### Table of ionisation energy, electron affinity and band gap for sheets that contain selenium

Listed here are 7 sheets that contain selenium together with their ionisation energy, electron affinity and band gap, which were obtained from HSE06@PBE calculations in GPAW. All crystal structures were relaxed beforehand with r2SCAN+D3(BJ).

```
crystal          form  ionisation energy (eV)  electron affinity (eV)  band gap (eV)
Sb4Te5Se     2 layers                   4.877                     4.2           0.65
Bi2Sb2Te5Se  2 layers                   5.133                     4.4           0.77
MoSe2        3 layers                   5.170                     3.7           1.52
AlSe         5 layers                   5.263                     3.3           1.98
W2TeSe3      2 layers                   5.283                     3.6           1.67
BiSb3Se6     2 layers                   5.540                     4.8           0.74
HfSe2        3 layers                   5.973                     4.7           1.31
```

There is a general tendency for the band gap to be smaller where the electron affinity is larger. Compared with Sb4Te5Se, HfSe2 has a larger electron affinity (4.7 eV vs. 4.2 eV) and still a larger band gap (1.31 eV vs. 0.65 eV), contrary to the trend.